## Films that contain nitrogen and their ionisation energy, electron affinity and minimum direct gap

Below you'll find 13 films that contain nitrogen with their ionisation energy, electron affinity and minimum direct gap. These are calculated values. The method was optB88-vdW, run in SIESTA 5.4.2. I took structures that had already been relaxed with PBEsol.

| crystal | crystal structure | film | ionisation energy (eV) | electron affinity (eV) | minimum direct gap (eV) |
|---|---|---|---|---|---|
| TiMoN2O2(001) | C2/m | 12.6 Å | 6.49 | 5.19 | 1.547 |
| Si2GeN4(010) | P2_1/m | 7.4 Å | 5.95 | 5.02 | 0.923 |
| GaIn3N4(010) | Cm | 6.9 Å | 5.53 | 4.78 | 0.823 |
| Si3N4(0001) | P6_3/m | 4.4 Å | 5.97 | 4.75 | 1.311 |
| InN(110) | zinc blende | 3.5 Å | 5.57 | 4.30 | 1.317 |
| Ta3N5(001) | Cmcm | 10.2 Å | 4.81 | 3.68 | 1.321 |
| AlIn2Sb2N(11-20) | P3m1 | 4.1 Å | 5.14 | 3.56 | 1.652 |
| Hf2N2O(100) | C2/m | 11.1 Å | 4.78 | 3.00 | 2.189 |
| AlBN2(010) | Cm | 6.7 Å | 4.98 | 2.92 | 2.070 |
| ScAl3N4(010) | Cm | 4.8 Å | 4.88 | 2.87 | 2.059 |
| Sc3Al2N5(110) | I4/mmm | 4.3 Å | 3.59 | 2.28 | 1.311 |
| Al2B3SbN6(11-20) | – | 9 Å, Sb at the surface | 5.03 | 1.94 | 3.270 |
| ScAl2B3N6(11-20) | – | 9 Å, Sc at the surface | 3.44 | 1.03 | 2.435 |

The minimum direct gap ranges from 0.823 eV for GaIn3N4(010) to 3.270 eV for Al2B3SbN6(11-20). Crystals with a larger electron affinity mostly have a smaller minimum direct gap. It is a tendency, not a strict rule.

AlIn2Sb2N(11-20) and Sc3Al2N5(110) go against this. AlIn2Sb2N(11-20) has the larger electron affinity, 3.56 eV against 2.28 eV. Yet its minimum direct gap is larger, 1.652 eV against 1.311 eV. The 3 crystals that contain boron have a mean minimum direct gap of 2.592 eV. The others average 1.445 eV.